Table of densities of states near the Fermi level for crystals that contain chlorine

I ran PBE calculations in FLEUR on 9 crystals that contain chlorine to get their densities of states near the Fermi level. The table gives the results. The geometries come from an earlier relaxation with rev-vdW-DF2. The column with mean atomic mass is taken from the formula, not from any calculation.

```
crystal	structure	DOS within 0.2 eV of the Fermi level (states/eV per atom)	mean atomic mass (u)
FeCl2	R-3m	0.760	42.25
FeCl2	P-3m1	0.759	42.25
FeCl2	CdI2 type	0.757	42.25
CrFeCl4	Cm	0.521	41.61
TiMoCl4	P2/m	0.464	47.60
Cd2CuCl2O2	I4/mmm	0.170	55.89
CuPb2Cl2O2	I4/mmm	0.146	82.98
Mg2CuCl2O2	I4/mmm	0.127	30.72
Ca2CuCl2O2	I4/mmm	0.124	35.23
```

FeCl2 (R-3m) has the highest density of states near the Fermi level in the table, 0.760 states/eV per atom, and Ca2CuCl2O2 the lowest, 0.124 states/eV per atom. There is no clear tendency linking the mean atomic mass to the density of states near the Fermi level among these crystals. Mean density of states near the Fermi level: 0.142 states/eV per atom over the 4 crystals that contain copper, 0.652 states/eV per atom over the rest.